# Computed mean nearest-neighbour distance, minimum optical phonon frequency and maximum zone-centre phonon frequency without LO shift of crystals of four elements

We calculated the mean nearest-neighbour distance, minimum optical phonon frequency and maximum zone-centre phonon frequency without LO shift of 8 crystals of four elements with SevenNet-0, using SevenNet 0.13.0, and collected the results in the table below. The column for mean atomic mass followed from the composition alone and did not depend on the calculations.

```
crystal             mean nearest-neighbour distance (Å)  min. optical phonon at Γ (cm⁻¹)  max. phonon at Γ, no LO shift (cm⁻¹)  mean atomic mass (u)
AlCuAgRh (F-43m)                                 2.6619                           132.50                                 228.7                 75.33
Zn2GaNO2 (Cmc2_1)                                1.9422                           102.62                                 654.5                 41.08
Al6SbAsP4 (Cm)                                   2.4016                            65.21                                 414.6                 40.21
Ni2Pt2SiGe3 (Pm)                                 2.4200                            36.54                                 358.9                 94.19
RbKAl2Cl8 (Cmmm)                                 2.5351                           -48.13                                 441.0                 38.51
NaLaRu2O6 (I-42m)                                2.0895                          -125.33                                 552.4                 46.00
Hf3SnPb2O9 (P-3m1)                               2.2144                          -161.37                                 817.7                 80.84
BaHfAl2O6 (I-42m)                                2.0363                          -214.04                                 686.6                 46.58
```

The extremes of the minimum optical phonon frequency were 132.50 cm⁻¹ for AlCuAgRh and -214.04 cm⁻¹ for BaHfAl2O6. A higher minimum optical phonon frequency was, as a rule, accompanied by a lower maximum zone-centre phonon frequency without LO shift.

Against this tendency, the minimum optical phonon frequency of Zn2GaNO2 (102.62 cm⁻¹) exceeded that of Ni2Pt2SiGe3 (36.54 cm⁻¹), while the maximum zone-centre phonon frequency without LO shift of Zn2GaNO2, at 654.5 cm⁻¹, was higher than that of Ni2Pt2SiGe3, at 358.9 cm⁻¹. Averaged over the 4 crystals that contain oxygen, the minimum optical phonon frequency was -99.53 cm⁻¹. The remaining crystals averaged 46.53 cm⁻¹. Negative entries in the phonon frequency table stood for imaginary frequencies. These indicated that the structure, as given, was not a stable form.